Defect formation energy, outward shift of the neighbours and density of states near the Fermi level in point defects in crystals that contain gallium from calculations

Here, 17 point defects in crystals that contain gallium are listed with their defect formation energy, outward shift of the neighbours and density of states near the Fermi level. Each value was computed with PBE in GPAW.

```
crystal,crystal structure,defect,defect formation energy (eV),mean outward shift of neighbours (Å),DOS within 0.4 eV of the Fermi level (states/eV per atom)
MnGaCo2,Heusler,"Ga-on-Co antisite, cell of 32 atoms",0.867,0.06,0.6
Ga3AlAs4,Pm-3m,"Ga vacancy, cell of 31 atoms",1.058,0.11,0.5
Sr2GaIn2Pb,P3m1,"In vacancy (next to 3 Pb), cell of 23 atoms",0.258,-0.44,0.5
GaAs,NiAs type,"As-on-Ga antisite, cell of 36 atoms",0.344,0.00,0.5
HfTiGa4,I-4m2,"Ga-on-Ti antisite, cell of 24 atoms",1.873,0.01,0.4
TiZnGa2,P4/mmm,"Zn-on-Ti antisite, cell of 32 atoms",2.579,-0.01,0.4
GaInTe2,P2/m,"In vacancy (site 2 of 2), cell of 23 atoms",0.443,0.06,0.4
Sc3Ga8Au3,Immm,"Sc vacancy (18-fold site), cell of 27 atoms",1.721,-0.01,0.4
Ga2InAu2,P6_3/mmc,"Au-on-Ga antisite, cell of 30 atoms",0.553,0.17,0.4
Ga2FeSe4,P-42m,"Se vacancy, cell of 27 atoms",2.645,-0.49,0.4
Ga2Ag,P4/mmm,"Ga vacancy, cell of 23 atoms",0.600,-0.12,0.4
TaNbGa6,C2/m,"Ga vacancy (next to 8 Ga, 3 Nb and 1 Ta), cell of 23 atoms",1.124,-0.08,0.3
CaGa2,P6_3/mmc,"Ga vacancy, cell of 23 atoms",1.573,-0.05,0.3
LiYGa4,P-6m2,"Y-on-Ga antisite (7-fold site), cell of 36 atoms",1.626,0.28,0.3
Ga4C,R-3m,"C vacancy (4-fold site), cell of 29 atoms",1.852,1.14,0.3
GaInBiAs,Pmm2,"Bi vacancy, +2.4% biaxial strain in the (100) plane, cell of 31 atoms",1.143,0.01,0.2
SrGa2H2,P-3m1,"Sr vacancy, cell of 29 atoms",3.295,0.06,0.1
```

The outward shift of the neighbours does not show a clear connection to the density of states near the Fermi level here. The outward shift of the neighbours ranges from −0.49 Å for the Se vacancy in Ga2FeSe4 to 1.14 Å for the C vacancy in Ga4C.